# Calculated minimum direct gap and mean nearest-neighbour distance of crystals that contain zinc

This table holds calculated values for 8 crystals that contain zinc. It gives their minimum direct gap and mean nearest-neighbour distance. optB88-vdW+U in VASP 6.6.1 was used. The column for mean atomic mass follows directly from each formula.

| crystal | mean atomic mass (u) | minimum direct gap (eV) | mean nearest-neighbour distance (Å) |
|---|---|---|---|
| Zn2Be2Te2SeS (P3m1) | 64.38 | 1.1 | 2.3842 |
| Zn2Cd2Te2SeS (P3m1) | 90.23 | 0.6 | 2.5217 |
| InGaZnO4 (Imma) | 44.85 | 1.8 | 2.0067 |
| Zn3HgSeS3 (P3m1) | 71.49 | 0.9 | 2.3708 |
| Zn3CdSeS3 (P3m1) | 60.46 | 1.5 | 2.3680 |
| MgZn3SeS3 (P3m1) | 49.45 | 2.0 | 2.3565 |
| Zn2Pb2Te2SeS (P3m1) | 113.92 | 1.3 | 2.6026 |
| Zn3TeS2 (P3m1) | 64.64 | 0.3 | 2.3815 |

The largest value of the minimum direct gap is 2.0 eV, for MgZn3SeS3. The smallest is 0.3 eV, for Zn3TeS2. Crystals with a higher mean atomic mass mostly have a smaller minimum direct gap. Compare Zn2Pb2Te2SeS and Zn3TeS2. Zn2Pb2Te2SeS has a higher mean atomic mass, 113.92 u against 64.64 u. Yet its minimum direct gap is larger, 1.3 eV against 0.3 eV. These calculations do not show whether all of these crystals can be made. Some exist only on paper.